Values of band gap and mean nearest-neighbour distance obtained for films with (100) faces that contain oxygen

The following table contains the band gap and mean nearest-neighbour distance of 10 films with (100) faces that contain oxygen. These values were obtained by calculation with r2SCAN, run in the unnamed plane-wave code.

```
crystal,crystal structure,film,band gap (eV),mean nearest-neighbour distance (Å)
SnSiO4(100),P-42_1m,6.8 Å,2.845,1.74
AlGaO3(100),C2/m,11.9 Å,4.091,1.80
TiNbO4(100),Cmmm,16.6 Å,0.000,1.93
MgSb2O6(100),P4_2/mnm,9.4 Å,2.406,1.96
NbWO4(100),Cmmm,14.0 Å,0.000,1.96
YNbO4(100),P2_1,10.2 Å,3.251,1.99
SrHfO3(100),Pnma,8.7 Å,4.101,2.11
Ca2SnO4(100),Pbam,14.3 Å,2.221,2.13
LiInO2(100),I4_1/amd,4.3 Å,2.347,2.13
Sr2Ca2Bi2O(100),Imm2,4.8 Å,0.812,2.70
```

Knowing the band gap of a crystal in this table gave little indication of its mean nearest-neighbour distance. Splitting the table gave a mean band gap of 1.084 eV for the 3 crystals that contain niobium and of 2.689 eV for the others.